Formation energy and band gap for a set of crystals of space group Cm

Listed below are 17 crystals of space group Cm with their formation energy and band gap. These are calculated values, obtained with r2SCAN in the unnamed code. The column for mean atomic mass requires no calculation, since it follows from the formula.

```
crystal        formation energy (eV/atom)  mean atomic mass (u)  band gap (eV)
AlGa5As2P4                         −0.528                 54.11           1.77
In6SbAs3P2                         −0.337                 91.45           0.20
Al2AsP                             −0.687                 39.96           1.79
In4Te5O                            −0.559                111.33           1.03
Si5Sn2C5                            0.656                 36.49           0.00
MgCdSe2                            −1.114                 73.66           2.06
AlIn2BiAs2                         −0.294                102.57           0.00
In8SbN7                             0.063                 71.15           0.00
Zn2AlAgS3O                         −1.130                 47.22           1.59
MgInAgSe3                          −0.829                 80.65           0.67
GaB5Sb6                             0.320                 71.19           0.35
Pb4Se3S5                           −0.103                102.17           0.00
LaScTa2S8                          −1.481                 66.85           0.97
ZnBe2CdTe2Se2                      −0.625                 76.12           1.83
Cd3Te2Se                           −0.617                111.90           0.85
NiPt3W                             −0.253                165.55           0.00
Ti3WSi8                            −0.381                 46.01           0.00
```

The formation energy is highest for Si5Sn2C5 and lowest for LaScTa2S8, at 0.656 eV/atom and −1.481 eV/atom. There is a general tendency for the formation energy to be lower where the band gap is larger. This does not hold for AlGa5As2P4 and MgInAgSe3. The band gap of AlGa5As2P4 is larger, at 1.77 eV against 0.67 eV, but its formation energy is higher, at −0.528 eV/atom against −0.829 eV/atom.